**Computed densities of states near the Fermi level for a set of crystals that contain niobium**

Listed in the table are the densities of states near the Fermi level of 13 crystals that contain niobium, computed with SCAN using the VASP 6.6.1 code. Keep in mind that a different method, PBE, was used to relax the crystal structures before these calculations were done. The mean atomic mass in the table is not a calculated result. It follows directly from the chemical formula.

```
crystal      structure  DOS within 0.2 eV of the Fermi level (states/eV per atom)  mean atomic mass (u)
TiNb3Ru4          Cmmm                                                       0.97                  91.4
NbCo3       Cu3Au type                                                       0.71                  67.4
NbCrC2           P-6m2                                                       0.58                  42.2
Nb2Mo4N3          C2/m                                                       0.57                  68.0
Nb2SiC            Pmmn                                                       0.56                  56.5
TaNbCN              Cm                                                       0.51                  75.0
NbO2            rutile                                                       0.48                  41.6
HfTaNb2Si4        Pmm2                                                       0.42                  82.2
NbW4            I4/mmm                                                       0.31                 165.7
Sr2NbRuO6         I4/m                                                       0.31                  46.5
HfNbGe4           F222                                                       0.31                  93.7
ZrNbC2            R-3m                                                       0.31                  52.0
Nb2BiAsS4        P-3m1                                                       0.26                  74.7
```

TiNb3Ru4 stands out with the highest density of states near the Fermi level in the table (0.97 states/eV per atom), while the lowest density of states near the Fermi level belongs to Nb2BiAsS4 (0.26 states/eV per atom). The mean atomic mass and the density of states near the Fermi level seem to vary independently in this set of crystals, with no clear pattern linking them.